The density of states near the Fermi level, formation energy and volume per atom of 11 crystals that contain rhodium have been calculated with WC, using SIESTA. The results are collected in the following table.

```
crystal    structure  DOS within 0.2 eV of the Fermi level (states/eV per atom)  formation energy (eV/atom)  volume per atom (Å³)
TiTaRhRu        P4mm                                                       0.81                     -0.5708                 14.98
FeRh       CsCl type                                                       0.97                     -0.0307                 13.21
TiRh       CsCl type                                                       1.38                     -0.7511                 14.66
PdRh3     Cu3Au type                                                       1.88                      0.0995                 13.91
TaCuRhRu        P4mm                                                       0.44                     -0.2843                 14.08
Al3Rh         P4/mmm                                                       0.39                     -0.4933                 15.09
ZrRh       CsCl type                                                       0.93                     -0.7770                 17.40
TaAlRhRu        P4mm                                                       0.60                     -0.6792                 14.52
Cd2Rh         P4/mmm                                                       0.34                     -0.1005                 20.46
NiRhRu2         Pmmm                                                       1.38                      0.1234                 12.88
LaRhGe3         I4mm                                                       0.33                     -0.7846                 19.73
```

A tendency is seen for the volume per atom to fall as the density of states near the Fermi level rises: a higher density of states near the Fermi level mostly goes with a smaller volume per atom. This tendency is not followed by ZrRh and TaCuRhRu. Although ZrRh has the higher density of states near the Fermi level (0.93 states/eV per atom, compared with 0.44 states/eV per atom for TaCuRhRu), its volume per atom of 17.40 Å³ is larger than the 14.08 Å³ of TaCuRhRu. Among the crystals, 4 contain ruthenium. Their mean volume per atom is 14.12 Å³, against 16.35 Å³ for the remainder. Of all entries, Cd2Rh has the largest volume per atom, at 20.46 Å³, while NiRhRu2 has the smallest, at 12.88 Å³.